The density, band gap, density of states near the Fermi level and mean nearest-neighbour distance of crystals of four elements as calculated

This table holds calculated density, band gap, density of states near the Fermi level and mean nearest-neighbour distance for 9 crystals of four elements. I ran the calculations in the unnamed plane-wave code at the HSE06 level.

```
crystal      structure  density (g/cm³)  band gap (eV)  DOS within 0.2 eV of the Fermi level (states/eV per atom)  mean nearest-neighbour distance (Å)
CaYFe2O5        P4/mmm            4.871            0.0                                                       0.02                               2.0906
Ta2VCN2             Pm           11.689            0.0                                                       0.19                               2.0505
HfTiCN             R3m            9.640            0.0                                                       0.23                               2.1926
Ta3VCN3           P3m1           13.056            0.0                                                       0.28                               2.1693
HfNbV2N4        P4/mmm            8.643            0.0                                                       0.29                               2.1467
In2CuAu2Sb         R3m            9.992            0.0                                                       0.31                               2.7222
In2Ni2SnSb       P-4m2            8.197            0.0                                                       0.33                               2.6699
CoPt2W2Si4        P3m1           10.984            0.0                                                       0.36                               2.3913
Zr3Al3PdIr2      P-62m            9.030            0.0                                                       0.38                               2.6678
```

The mean nearest-neighbour distance of In2CuAu2Sb, 2.7222 Å, is the largest in the table, and that of Ta2VCN2, 2.0505 Å, is the smallest. Where the mean nearest-neighbour distance is larger, the density of states near the Fermi level tends to be higher too. I note HfTiCN and HfNbV2N4 as one departure from the rule. The mean nearest-neighbour distance of HfTiCN (2.1926 Å) is larger than that of HfNbV2N4 (2.1467 Å), and still its density of states near the Fermi level, 0.23 states/eV per atom, is lower than 0.29 states/eV per atom. I find another exception in In2CuAu2Sb versus CoPt2W2Si4. The mean nearest-neighbour distance is larger for In2CuAu2Sb, 2.7222 Å against 2.3913 Å, but the density of states near the Fermi level of In2CuAu2Sb (0.31 states/eV per atom) is lower than that of CoPt2W2Si4 (0.36 states/eV per atom).